The table below lists the surface energy and mean nearest-neighbour distance of 9 films with (110) faces that contain gold, calculated with EAM in LAMMPS.

\begin{tabular}{lrrrr}
\hline
crystal & crystal structure & film & surface energy (J/m²) & mean nearest-neighbour distance (Å) \\
\hline
CoAu(110) & P4/mmm & 7.8 Å & 1.41 & 2.619 \\
CuAu(110) & P4/mmm & 8.1 Å & 1.41 & 2.625 \\
CuAu3(110) & P4/mmm & 8.1 Å & 1.33 & 2.636 \\
AuPd(110) & P4/nmm & 4.0 Å & 1.33 & 2.694 \\
AuW(110) & CsCl type & 13.6 Å & 1.09 & 2.785 \\
Au(110) & fcc & 17.3 Å & 0.98 & 2.803 \\
Ag8Au(110) & I4/mmm & 18.2 Å & 0.91 & 2.853 \\
AuPt(110) & P4/mmm & 7.9 Å & 0.84 & 2.749 \\
TiAg2Au(110) & P4/mmm & 9.5 Å & 0.83 & 2.812 \\
\hline
\end{tabular}

As a rule, though not without exceptions, a larger mean nearest-neighbour distance goes together with a lower surface energy in this table. This does not hold for Au(110) and AuPt(110). Although the mean nearest-neighbour distance of Au(110) is larger (2.803 Å compared with 2.749 Å), its surface energy is higher (0.98 J/m² compared with 0.84 J/m²). The mean nearest-neighbour distance ranges from 2.619 Å for CoAu(110) to 2.853 Å for Ag8Au(110).